My calculations with SevenNet-0 in SevenNet 0.13.0 gave the maximum shift of a host atom and defect formation energy of the 16 point defects in crystals that contain lanthanum shown in the table.

| crystal | crystal structure | defect | max. shift of a host atom (Å) | defect formation energy (eV) |
|---|---|---|---|---|
| LaPt2Si2 | I4/mmm | Si interstitial, cell of 26 atoms | 0.7 | 2.65 |
| La3LuO6 | Cm | Lu interstitial, cell of 31 atoms | 0.6 | 3.55 |
| La5YO9 | Cm | Li interstitial, cell of 31 atoms | 0.6 | 1.11 |
| La2MgIn9 | P-3m1 | Mg interstitial, cell of 37 atoms | 0.6 | 0.15 |
| LaGaO3 | Imma | Ga-on-La antisite, cell of 30 atoms | 0.6 | 5.96 |
| LaZnPO | Pmmn | O interstitial, +0.5% biaxial strain in the (100) plane, cell of 33 atoms | 0.5 | -1.55 |
| LaAuGe | P6_3mc | N interstitial, cell of 25 atoms | 0.4 | -0.53 |
| LaYTa2O8 | P2 | Y-on-Ta antisite (site 2 of 2), cell of 24 atoms | 0.3 | 3.95 |
| LaTaSi2O8 | I-4m2 | La vacancy, cell of 47 atoms | 0.3 | 12.53 |
| KLaTe2 | R-3m | La-on-K antisite, cell of 28 atoms | 0.2 | -0.68 |
| LaInO | P4/nmm | In-on-La antisite, cell of 24 atoms | 0.2 | 3.71 |
| LaAlO3 | I4/mcm | Al vacancy, cell of 39 atoms | 0.1 | 11.18 |
| LaAs | rock salt | As vacancy, cell of 31 atoms | 0.1 | -0.33 |
| BaLaAl2Si2 | P6/mmm | Si vacancy, cell of 35 atoms | 0.1 | 0.17 |
| La2TiMoN4 | P-6m2 | Ti-on-Mo antisite, cell of 32 atoms | 0.1 | -2.18 |
| La2CuAgSb4 | P-4m2 | Cu vacancy, cell of 31 atoms | 0.1 | 0.34 |

I found the highest defect formation energy for the La vacancy in LaTaSi2O8, at 12.53 eV, while the lowest belongs to the Ti-on-Mo antisite in La2TiMoN4, at -2.18 eV. For these crystals, knowing the defect formation energy does not tell me much about the maximum shift of a host atom.